For 13 films that contain gallium, the ionisation energy, electron affinity and minimum direct gap were calculated with HSE03, using VASP. The results are given in the table below. The calculations were performed on crystal structures previously relaxed with PBEsol.

\begin{tabular}{lrrrrr}
\hline
crystal & crystal structure & film & ionisation energy (eV) & electron affinity (eV) & minimum direct gap (eV) \\
\hline
GaCu2BSe4(100) & I-4 & 10.8 Å & 5.7 & 5.0 & 0.876 \\
GaInSe2(100) & Pmn2\_1 & 6.0 Å & 5.8 & 4.8 & 1.071 \\
AlGaInP3(11-20) & P3m1 & 5.9 Å & 5.8 & 4.8 & 1.149 \\
Ga3As2P(100) & Imm2 & 5.9 Å & 5.4 & 4.8 & 1.215 \\
Al2GaP2N(11-20) & P3m1 & 5.5 Å & 5.8 & 4.5 & 1.379 \\
AlGaInBiSb4(100) & I-4 & 12.8 Å & 5.2 & 4.3 & 0.873 \\
Al4GaP5(11-20) & R3m & 7.7 Å & 6.1 & 4.2 & 2.097 \\
GaAs(110) & zinc blende & 10.0 Å & 5.2 & 4.1 & 1.641 \\
GaInAs2(11-20) & R3m & 10.4 Å & 5.2 & 4.0 & 1.352 \\
Al2GaSb2As(100) & Imm2 & 8.5 Å & 5.3 & 3.9 & 1.508 \\
GaIn2As3(100) & I-4m2 & 8.4 Å & 5.1 & 3.8 & 1.385 \\
GaInSb2(11-20) & P3m1 & 4.5 Å & 5.4 & 3.6 & 1.721 \\
ScAlGaN3(110) & I4mm & 8.6 Å & 4.6 & 2.2 & 2.470 \\
\hline
\end{tabular}

The electron affinity and the minimum direct gap mostly move in opposite directions. A crystal with a larger electron affinity usually has a smaller minimum direct gap. Compare Al4GaP5(11-20) and GaIn2As3(100): the electron affinity is larger for Al4GaP5(11-20) (4.2 eV as opposed to 3.8 eV), yet the minimum direct gap of Al4GaP5(11-20) is larger, at 2.097 eV against 1.385 eV. The largest minimum direct gap in the table belongs to ScAlGaN3(110) (2.470 eV), and the smallest belongs to AlGaInBiSb4(100) (0.873 eV).